Results for crystals of space group Pmn2_1 that contain nitrogen: formation energy, lattice parameter c and volume per atom

Calculated values of formation energy, lattice parameter c and volume per atom follow for 7 crystals of space group Pmn2_1 that contain nitrogen. Method: r2SCAN. Program: GPAW 26.7.0. The mean atomic mass comes from the formula, not from the calculations.

```
crystal  mean atomic mass (u)  formation energy (eV/atom)  c (Å)  volume per atom (Å³)
Zn3MoN4                 43.51                      −0.367   5.29                  12.0
B2AsN                   27.64                       0.017   4.89                   9.6
B2PN                    16.65                      −0.351   4.75                   8.7
GaAlN2                  31.18                      −1.108   5.11                  11.1
NbBrN                   62.27                      −1.035   4.98                  22.7
In2AsN                  79.64                      −0.054   6.30                  21.0
MnNF                    29.31                      −1.276   4.37                  10.0
```

Of the crystals listed, In2AsN has the largest lattice parameter c (6.30 Å). The smallest belongs to MnNF (4.37 Å). A higher mean atomic mass tends to go with a larger lattice parameter c, though not in every case. NbBrN and Zn3MoN4 are an exception. The mean atomic mass of NbBrN, 62.27 u, exceeds that of Zn3MoN4, 43.51 u, yet the lattice parameter c of NbBrN is smaller: 4.98 Å against 5.29 Å.